**Table of distance to the site's neighbours and change in volume per atom: point defects in crystals that contain silicon**

PET-MAD-S 1.6 calculations in UPET gave the distance to the site's neighbours and change in volume per atom listed here for 7 point defects in crystals that contain silicon.

```
crystal     crystal structure                                                             defect  mean distance to neighbours (Å)  change in volume (%)
Mo3Si                   Pm-3n                                         Bi-doped, cell of 32 atoms                           2.8524                   2.2
Si                       R-3m  Bi-doped, +1% biaxial strain in the (111) plane, cell of 32 atoms                           2.6255                   1.1
Si4Ge7Sn                 P3m1                                         Sb-doped, cell of 36 atoms                           2.6497                   2.1
Ti4Si7Ge                   C2                                                           14.3% Al                           2.8561                   2.3
PdPt2IrSi4                 Pm                                                           12.5% Ge                           2.6224                   1.2
PdPtSi2                Pmc2_1                                                             25% Ge                           2.6490                   2.4
Si3Ge                     R-3                                         Sb-doped, cell of 32 atoms                           2.6291                   1.7
```

In most pairs of crystals, the one with the larger distance to the site's neighbours also has the larger change in volume per atom. Bi-doped Mo3Si goes against this: its distance to the site's neighbours is larger than that of PdPtSi2 with 25% Ge (2.8524 Å against 2.6490 Å), yet its change in volume per atom is smaller (2.2 % against 2.4 %). The change in volume per atom is largest for PdPtSi2 with 25% Ge, at 2.4 %, and smallest for Bi-doped Si, at 1.1 %.